## Computed density of states near the Fermi level and Fermi velocity for a set of crystals that contain carbon

The table lists the density of states near the Fermi level and Fermi velocity of 9 crystals that contain carbon, calculated with PBE in Elk. Before these calculations, the structures had been relaxed using PBEsol. The mean atomic mass given for each crystal follows from its formula alone.

| crystal | structure | DOS within 0.2 eV of the Fermi level (states/eV per atom) | mean Fermi velocity (×10⁵ m/s) | mean atomic mass (u) |
|---|---|---|---|---|
| NbMoCN | P3m1 | 0.3 | 3.4 | 53.72 |
| MoC | WC type | 0.2 | 5.8 | 53.98 |
| TaC | NiAs type | 0.4 | 4.7 | 96.48 |
| HfTaCN | P3m1 | 0.2 | 5.0 | 96.36 |
| TiMoC | P3m1 | 0.6 | 2.1 | 51.94 |
| V2C | P-3m1 | 0.5 | 2.2 | 37.96 |
| ZrNbC2 | P-3m1 | 0.4 | 5.1 | 52.04 |
| TiNbCN | P3m1 | 0.4 | 3.3 | 41.70 |
| Si2GeC | P-4m2 | 0.2 | 5.1 | 35.20 |

As a rule, though not always, a higher density of states near the Fermi level comes with a lower Fermi velocity. Compare ZrNbC2 and NbMoCN: the density of states near the Fermi level is higher for ZrNbC2 (0.4 states/eV per atom as opposed to 0.3 states/eV per atom), yet the Fermi velocity of ZrNbC2 is higher, at 5.1 ×10⁵ m/s against 3.4 ×10⁵ m/s. The Fermi velocity ranges from 2.1 ×10⁵ m/s for TiMoC to 5.8 ×10⁵ m/s for MoC.